Results for point defects in crystals that contain gallium: defect formation energy and density of states near the Fermi level

Here we collect defect formation energy and density of states near the Fermi level of 9 point defects in crystals that contain gallium, each value calculated with PBEsol using VASP 6.6.1.

| crystal | crystal structure | defect | defect formation energy (eV) | DOS within 0.4 eV of the Fermi level (states/eV per atom) |
|---|---|---|---|---|
| Ti2Ga | P6_3/mmc | Ti vacancy (11-fold site), cell of 35 atoms | 2.03 | 1.09 |
| LaLu2Ga4In5 | Pmm2 | La-on-In antisite (site 5 of 5), cell of 24 atoms | 0.69 | 0.48 |
| MnGa4 | Im-3m | Mn vacancy, cell of 29 atoms | 2.35 | 0.43 |
| Al6Ga | C2/m | Ga vacancy, cell of 34 atoms | 0.56 | 0.40 |
| YGa2 | P6/mmm | Ga interstitial, cell of 25 atoms | 2.05 | 0.35 |
| Ga2InSbP2 | P3m1 | Sb vacancy, cell of 23 atoms | 0.27 | 0.23 |
| Ga2AsN | P3m1 | Ga-on-As antisite, cell of 36 atoms | 0.72 | 0.13 |
| Al4Ga2PN5 | P3m1 | P-on-Al antisite (site 4 of 4), cell of 36 atoms | 5.23 | 0.10 |
| Ga2SbAs | R3m | As-on-Sb antisite (site 1 of 2), cell of 32 atoms | -0.40 | 0.04 |

For the defect formation energy, the P-on-Al antisite in Al4Ga2PN5 leads the table with 5.23 eV, and the As-on-Sb antisite in Ga2SbAs comes last with -0.40 eV. We find no clear link between the defect formation energy and the density of states near the Fermi level for these crystals. The Ti vacancy in Ti2Ga matches the Ga interstitial in YGa2 closely in defect formation energy (2.03 eV against 2.05 eV) but not in density of states near the Fermi level, where it has 1.09 states/eV per atom against 0.35 states/eV per atom. We treat the defects as neutral and take their energies for atoms exchanged with the pure elements.